## Minimum direct gap, effective electron mass and effective hole mass of crystals of three elements

In the table below, 14 crystals of three elements are listed together with their minimum direct gap, effective electron mass and effective hole mass, which were calculated with PW91 using GPAW. The structures used here were obtained beforehand by relaxation with PBE.

| crystal | structure | minimum direct gap (eV) | electron mass (mₑ) | hole mass (mₑ) |
|---|---|---|---|---|
| Ga5AsP4 | Imm2 | 1.22 | 0.1 | 0.188 |
| Cu3I2Br | Imm2 | 0.55 | 0.1 | 0.407 |
| CuAgBr2 | P3m1 | 0.39 | 0.1 | 0.520 |
| Sb4Te3S3 | C2/m | 0.33 | 0.2 | 0.315 |
| Ga3InO6 | R3 | 2.00 | 0.2 | 1.549 |
| AlGa3O6 | R3 | 3.22 | 0.3 | 1.525 |
| SnPTe3 | P2_1/c | 0.60 | 0.3 | 1.215 |
| Pb2TeS | C2/m | 1.25 | 0.4 | 0.335 |
| RbAgSe | I4/mmm | 1.82 | 0.4 | 1.109 |
| CdPbS2 | P3m1 | 1.91 | 0.4 | 0.792 |
| YAlO3 | cubic perovskite | 3.46 | 0.5 | 0.756 |
| MgPb2Br6 | P-3m1 | 2.85 | 0.6 | 1.665 |
| CdCO3 | R-3c | 3.55 | 0.6 | 1.796 |
| MgCO3 | R-3c | 5.62 | 1.3 | 3.643 |

The largest minimum direct gap in the table is found for MgCO3 (5.62 eV), the smallest for Sb4Te3S3 (0.33 eV). A larger minimum direct gap tends to go with a larger effective electron mass in this table.

Ga3InO6 and Pb2TeS run against this tendency. Although Ga3InO6 has the larger minimum direct gap (2.00 eV, compared with 1.25 eV for Pb2TeS), its effective electron mass of 0.2 mₑ is smaller than the 0.4 mₑ of Pb2TeS. Ga5AsP4 and Sb4Te3S3 constitute a further counterexample. The larger minimum direct gap is obtained for Ga5AsP4, at 1.22 eV compared with 0.33 eV for Sb4Te3S3. Nevertheless, the effective electron mass of Ga5AsP4 (0.1 mₑ) is smaller than the 0.2 mₑ calculated for Sb4Te3S3.